## Crystals of two elements: effective hole mass and band gap

The table lists the effective hole mass and band gap of 9 crystals of two elements, calculated with GLLB-SC in GPAW. Before these calculations, the crystal structures had been relaxed with r2SCAN.

```
crystal           hole mass (mₑ)  band gap (eV)
KI (CsCl type)              0.93          6.324
Cu2O (Pn-3m)                0.66          1.089
CO2 (C2/c)                  2.04         10.834
SrI2 (fluorite)             0.69          5.624
MgTe2 (Pa-3)                0.62          1.980
NaBr (Cmcm)                 1.52          7.575
Ta2O5 (Cmmm)                2.66          4.464
GeTe (R3m)                  0.22          0.878
CsAu (CsCl type)            0.33          3.033
```

At 2.66 mₑ, the effective hole mass of Ta2O5 is the largest in the table. At 0.22 mₑ, that of GeTe is the smallest. Band gap and effective hole mass mostly rise together: a larger band gap usually means a larger effective hole mass. Compare KI and Ta2O5: the band gap of KI is larger (6.324 eV against 4.464 eV), but its effective hole mass is smaller (0.93 mₑ against 2.66 mₑ). Likewise, CsAu has a larger band gap than Cu2O (3.033 eV against 1.089 eV), yet its effective hole mass is smaller, at 0.33 mₑ against 0.66 mₑ. Mean effective hole mass: 1.79 mₑ for the 3 crystals that contain oxygen, 0.72 mₑ for the others.